This table collects calculated effective electron mass, volume per atom, density and effective hole mass for 7 crystals that contain hydrogen, obtained with vdW-DF-cx in SIESTA.

```
crystal     structure  electron mass (mₑ)  volume per atom (Å³)  density (g/cm³)  hole mass (mₑ)
H2SeO3             P1               1.127                10.528              3.4             2.9
Li4HI3          Pm-3m               0.497                24.530              3.5             1.3
CaH12Br2O6       P321               0.402                10.184              2.4             1.3
MgH2             Pbcn               0.518                10.172              1.4             1.2
Na3LiH4         Pm-3m               0.627                13.153              1.3             1.1
ScInH2F2          R3m               0.297                15.618              3.5             0.6
Sc2H3Br3          R32               0.825                15.963              4.3             0.5
```

The density ranges from 1.3 g/cm³ for Na3LiH4 to 4.3 g/cm³ for Sc2H3Br3. A larger volume per atom mostly goes with a higher density in this table. Compared with CaH12Br2O6, Na3LiH4 goes against the tendency. Its volume per atom is larger (13.153 Å³ against 10.184 Å³), but its density is lower (1.3 g/cm³ against 2.4 g/cm³). Mean atomic mass divided by volume per atom gives the density. When the mass is in u and the volume in Å³, the density in g/cm³ is this quotient times 1.6605.